Overview of Debye temperature, basal-plane phonon-limited resistivity at 300 K and lattice parameter a in crystals of space group P-31m that contain nitrogen

Unnamed-code calculations at the PBEsol level provide the Debye temperature, basal-plane phonon-limited resistivity at 300 K and lattice parameter a listed here for 6 crystals of space group P-31m that contain nitrogen.

```
crystal  elastic Debye temperature (K)  basal-plane phonon-limited resistivity at 300 K (μΩ cm)  a (Å)
Ti2N                               662                                                    93.72   5.12
Ta6CN2                             428                                                    31.06   5.30
Ta2N                               442                                                    35.47   5.26
Mo2N                               554                                                    45.82   5.10
Nb6CN2                             551                                                    26.09   5.30
V6CN2                              729                                                    33.51   4.89
```

- With 729 K, V6CN2 has the highest Debye temperature listed, while Ta6CN2 has the lowest at 428 K.
- Debye temperature and lattice parameter a tend to move in opposite directions here: a larger lattice parameter a mostly comes with a lower Debye temperature.
- One exception is Ti2N: its lattice parameter a is larger than that of Mo2N (5.12 Å against 5.10 Å), yet its Debye temperature is higher (662 K against 554 K).